The volume per atom and density of crystals of space group Cm from calculation

Below are the volume per atom and density of 19 crystals of space group Cm. They were calculated, not measured. The method was PBEsol, and the program was VASP 6.6.1. Mean atomic masses come from the formulas alone. No calculation was needed for them.

| crystal | mean atomic mass (u) | volume per atom (Å³) | density (g/cm³) |
|---|---|---|---|
| MgZrAl4N6 | 25.6 | 11.49 | 3.7 |
| Si8Ge3C5 | 31.4 | 13.58 | 3.8 |
| AlGa2BP4 | 37.6 | 17.80 | 3.5 |
| ScGa3N4 | 38.8 | 12.08 | 5.3 |
| Al3Ga3As2P4 | 47.0 | 21.10 | 3.7 |
| In2Cd3GeO8 | 54.8 | 13.58 | 6.7 |
| Ga3AsPN | 54.8 | 17.76 | 5.1 |
| Cs2IBrO6 | 56.9 | 19.60 | 4.8 |
| TaNbW2S2O6 | 66.8 | 12.98 | 8.5 |
| Si3Ge3Sn2 | 67.4 | 24.31 | 4.6 |
| Ge3Sn2Se2S3 | 70.9 | 22.57 | 5.2 |
| Cu2HgGeSeS3 | 71.9 | 20.29 | 5.9 |
| AlGa2SbAs2 | 73.0 | 24.67 | 4.9 |
| TaNb3As2N2 | 79.7 | 13.77 | 9.6 |
| Sn4Te3S5 | 84.8 | 26.39 | 5.3 |
| AlGa4BSb6 | 87.3 | 26.70 | 5.4 |
| GeSn5 | 111.0 | 32.77 | 5.6 |
| Au2HgSiTeSe3 | 123.4 | 25.20 | 8.1 |
| MgHg3Te4 | 142.1 | 34.33 | 6.9 |

- The density ranges from 3.5 g/cm³ for AlGa2BP4 to 9.6 g/cm³ for TaNb3As2N2.
- In most pairs of crystals, the one with the higher density also has the higher mean atomic mass.
- An exception appears with In2Cd3GeO8 and AlGa2SbAs2. With 6.7 g/cm³, In2Cd3GeO8 has the higher density, while AlGa2SbAs2 has 4.9 g/cm³. The mean atomic mass of In2Cd3GeO8, 54.8 u, is lower than the 73.0 u of AlGa2SbAs2.
- Comparison: AlGa2SbAs2 against In2Cd3GeO8. The mean atomic mass is larger for AlGa2SbAs2. Its volume per atom is also larger, 24.67 Å³ against 13.58 Å³. Density equals mean atomic mass divided by volume per atom. The volume difference is the reason AlGa2SbAs2 is less dense.
- ScGa3N4 and AlGa4BSb6 are close in density, with 5.3 g/cm³ and 5.4 g/cm³. They are far apart in mean atomic mass, with 38.8 u and 87.3 u.
- The 5 crystals that contain aluminium have a mean density of 4.2 g/cm³. The others have a mean of 6.1 g/cm³.